For 13 crystals of space group P-4m2 that contain selenium, the lattice parameter a and band gap were calculated with PBEsol, using GPAW 26.7.0, and the results are collected in the following table. Band gaps calculated with PBEsol are usually smaller than measured ones.

```
crystal,a (Å),band gap (eV)
Be4Te3Se,3.89,1.7
GaAgSe2,3.98,0.0
Mg2SeS,4.10,2.7
LiInSe2,4.13,1.2
Li2NbSe2,4.13,0.0
Li2VSe2,4.18,0.0
Cd2SeS,4.20,0.7
InAgSe2,4.21,0.0
ZnPbSe2,4.22,0.3
CuAsSe2,4.40,0.0
Mg4Te3Se,4.47,2.1
ZrHfSe4,4.57,0.2
NbBiSe4,4.58,0.0
```

Knowing the lattice parameter a of a crystal in this table does not allow a reliable estimate of its band gap.